## Calculated volume per atom and density of crystals that contain nickel

Below are 11 crystals that contain nickel. For each one the volume per atom and density were calculated with PET-OMAD-S, using UPET.

```json
[
  {"crystal": "NiS (zinc blende)", "volume per atom (Å³)": 15.17, "density (g/cm³)": 5.0},
  {"crystal": "NiAg3 (Cu3Au type)", "volume per atom (Å³)": 15.03, "density (g/cm³)": 10.6},
  {"crystal": "Al7Ni (I4/mmm)", "volume per atom (Å³)": 14.93, "density (g/cm³)": 3.4},
  {"crystal": "Al2NiPt (P4/mmm)", "volume per atom (Å³)": 13.14, "density (g/cm³)": 9.7},
  {"crystal": "NiS (rock salt)", "volume per atom (Å³)": 12.55, "density (g/cm³)": 6.0},
  {"crystal": "Ni3PtSi4 (Cmc2_1)", "volume per atom (Å³)": 12.66, "density (g/cm³)": 7.9},
  {"crystal": "Al4Ni3Pt (R3)", "volume per atom (Å³)": 12.68, "density (g/cm³)": 7.8},
  {"crystal": "Ni6SiGe (P4/mmm)", "volume per atom (Å³)": 10.64, "density (g/cm³)": 8.8},
  {"crystal": "AlNi (P4/mmm)", "volume per atom (Å³)": 11.73, "density (g/cm³)": 6.1},
  {"crystal": "Co2NiSi6 (I4/mmm)", "volume per atom (Å³)": 12.59, "density (g/cm³)": 5.1},
  {"crystal": "CoNi2RuSi8 (Cmmm)", "volume per atom (Å³)": 13.28, "density (g/cm³)": 5.2}
]
```

The volume per atom ranges from 10.64 Å³ for Ni6SiGe to 15.17 Å³ for NiS (zinc blende). The volume per atom and the density show no clear relation in this table. To find a density, divide the mean atomic mass by the volume per atom. In units of u and Å³, this quotient times 1.6605 gives g/cm³. 4 crystals in the table contain silicon. Their mean volume per atom is 12.29 Å³. The other crystals have a mean volume per atom of 13.60 Å³.